The band gaps of 20 crystals of space group Cm that contain oxygen are shown below. They were computed with GPAW at the PBE level. Before the calculations, all structures were relaxed with PBEsol. The mean atomic mass depends only on the formula. The calculations do not affect it.

```
crystal     mean atomic mass (u)  band gap (eV)
Sc2SiGeO7                   27.5            4.5
Y2HfGeO7                    49.2            4.4
KLaC2O6                     29.8            4.1
Sc3AlO6                     25.8            3.7
MgZnSi2O6                   24.2            3.6
Cs2IBrO6                    56.9            3.1
ZrHfInTlO6                  68.5            2.7
Rb3TaNb2O9                  51.1            2.3
Li3AuH4O4                   23.8            2.1
LuGa2InO6                   52.5            2.0
In2SiSnO7                   44.4            2.0
AlBiO3                      56.8            1.9
Hf2N2O                      80.2            1.9
ScIn3O6                     48.5            1.8
Zr5HfN6O3                   51.1            1.6
MgZn6CdO8                   41.1            0.9
MgZn2CdO4                   41.4            0.8
In2Cd3GeO8                  54.8            0.4
HfNb3O8                     48.8            0.0
HfTi2NbO8                   41.3            0.0
```

The band gap does not follow the mean atomic mass in any clear way here. The mean atomic mass of Y2HfGeO7 and ScIn3O6 is nearly the same (49.2 u and 48.5 u). Their band gap values, 4.4 eV and 1.8 eV, are clearly apart.

Some of these crystals exist only on paper. Calculations of this kind do not show which of them can be made.